### Crystals of space group P3m1: density of states near the Fermi level, lattice parameter a, density and density of states at the Fermi level

For 7 crystals of space group P3m1, the table gives the density of states near the Fermi level, lattice parameter a, density and density of states at the Fermi level as calculated in GPAW at the PBE+D3(BJ) level.

| crystal | DOS within 0.2 eV of the Fermi level (states/eV per atom) | a (Å) | density (g/cm³) | DOS at the Fermi level (states/eV per atom) |
|---|---|---|---|---|
| Ti2TeSe2S | 0.6 | 3.44 | 5.346 | 0.515 |
| NbMoSe2S2 | 0.5 | 3.28 | 5.963 | 0.499 |
| ReSnSe2S2 | 0.5 | 3.47 | 7.044 | 0.478 |
| TaMoSe3S | 0.4 | 3.32 | 7.606 | 0.517 |
| TaMoSe2S2 | 0.4 | 3.29 | 7.170 | 0.495 |
| VWTe2S2 | 0.3 | 3.33 | 7.625 | 0.277 |
| HfTeSe | 0.2 | 3.79 | 8.069 | 0.235 |

Crystals with a higher density mostly have a lower density of states near the Fermi level. Of all entries, Ti2TeSe2S has the highest density of states near the Fermi level (0.6 states/eV per atom) and HfTeSe the lowest density of states near the Fermi level (0.2 states/eV per atom).